## Formation energy, density and volume per atom for a set of crystals that contain zinc

Here we give the formation energy, density and volume per atom of 6 crystals that contain zinc. The values come from PBE calculations in ABINIT 10.8.3. The mean atomic mass needs no calculation. The formula fixes it.

| crystal | structure | mean atomic mass (u) | formation energy (eV/atom) | density (g/cm³) | volume per atom (Å³) |
|---|---|---|---|---|---|
| ZnSnO3 | R-3 | 46.42 | −1.45 | 6.495 | 11.87 |
| MgZn3O4 | Pm-3m | 35.56 | −1.62 | 5.907 | 10.00 |
| BaZn2B2 | I4/mmm | 57.94 | 0.38 | 5.553 | 17.33 |
| ZnO | zinc blende | 40.69 | −1.40 | 5.508 | 12.27 |
| Zn4TeSe3 | P-43m | 78.25 | −0.63 | 5.196 | 25.01 |
| ZnBeS2 | I-42d | 34.63 | −0.94 | 3.364 | 17.09 |

The volume per atom ranges from 10.00 Å³ for MgZn3O4 to 25.01 Å³ for Zn4TeSe3. Crystals with a larger volume per atom mostly have a higher formation energy as well. There are exceptions.

BaZn2B2 and Zn4TeSe3 are a counterexample. With 25.01 Å³ against 17.33 Å³, Zn4TeSe3 has the larger volume per atom. But its formation energy is lower: −0.63 eV/atom, against 0.38 eV/atom for BaZn2B2. The mean volume per atom is 11.38 Å³ for the 3 crystals that contain oxygen, and 19.81 Å³ for the rest.